Calculated minimum direct gaps of crystals of space group R-3 that contain oxygen

The minimum direct gaps of 11 crystals of space group R-3 that contain oxygen were computed with GPAW 26.7.0, using PW91, and are shown in the following table. Structural relaxation was done beforehand, with PBEsol. Unlike the other columns, the mean atomic mass is taken from the formula, not from the calculations.

```
crystal    mean atomic mass (u)  minimum direct gap (eV)
TaNbAg2O6                  58.6                      1.5
MgAg2C2O6                  32.7                      1.7
TiHgB2O6                   36.6                      2.4
La4Ti3O12                  46.9                      3.0
Li2TaNbO6                  38.4                      3.0
Li2TaAsO6                  36.6                      3.3
LiNbO3                     29.6                      3.8
SnPbB2O6                   44.4                      3.9
AlGaO3                     28.9                      4.3
Na2MgC2O6                  17.3                      4.6
Li8HfO6                    22.0                      5.7
```

There is a tendency for the mean atomic mass to be lower when the minimum direct gap is larger. The tendency does not hold for SnPbB2O6 and MgAg2C2O6. With 3.9 eV against 1.7 eV, SnPbB2O6 has the larger minimum direct gap, but with 44.4 u against 32.7 u, its mean atomic mass is higher.